**Crystals that contain selenium and their calculated effective electron mass, transverse speed of sound, bulk modulus and Young's modulus**

The table below lists the effective electron mass, transverse speed of sound, bulk modulus and Young's modulus of 10 crystals that contain selenium, all of which were calculated with r2SCAN in GPAW. The calculations leave open whether each crystal can be made in practice, and some of them exist only on paper.

\begin{tabular}{lrrrrr}
\hline
crystal & structure & electron mass (mₑ) & transverse speed of sound (km/s) & bulk modulus (GPa) & Young's modulus (GPa) \\
\hline
Zn3HgSe4 & P-4m2 & 0.092 & 2.01 & 61.33 & 65.2 \\
Zn2Hg2SeS3 & P3m1 & 0.090 & 1.85 & 61.40 & 57.5 \\
LaTlSe2 & R-3m & 1.209 & 1.78 & 38.57 & 52.3 \\
Ga2TeSeS & Cc & 0.404 & 2.12 & 28.65 & 49.8 \\
ZnCd3Te2SeS & Pm & 0.093 & 1.75 & 47.51 & 45.0 \\
Cd4TeSeS2 & Amm2 & 0.112 & 1.74 & 51.16 & 43.2 \\
Cd3TeSeS & P3m1 & 0.102 & 1.69 & 49.73 & 41.8 \\
NaMg2AlSe4 & I-42m & 0.225 & 2.07 & 42.88 & 37.9 \\
NbAg3Te3Se & R3m & 1.093 & 1.41 & 21.83 & 28.8 \\
CsKMgSe2 & P-4m2 & 0.318 & 1.59 & 25.95 & 23.4 \\
\hline
\end{tabular}

- On the whole, the effective electron mass is smaller where the bulk modulus is higher, even if not every pair of crystals follows this pattern.
- One pair that departs from this trend is LaTlSe2 and CsKMgSe2. Although the bulk modulus of LaTlSe2 is higher (38.57 GPa compared with 25.95 GPa), its effective electron mass of 1.209 mₑ is larger than the 0.318 mₑ found for CsKMgSe2.
- Averaged over the 5 crystals that contain sulfur, the effective electron mass comes to 0.160 mₑ, compared with 0.587 mₑ for the others.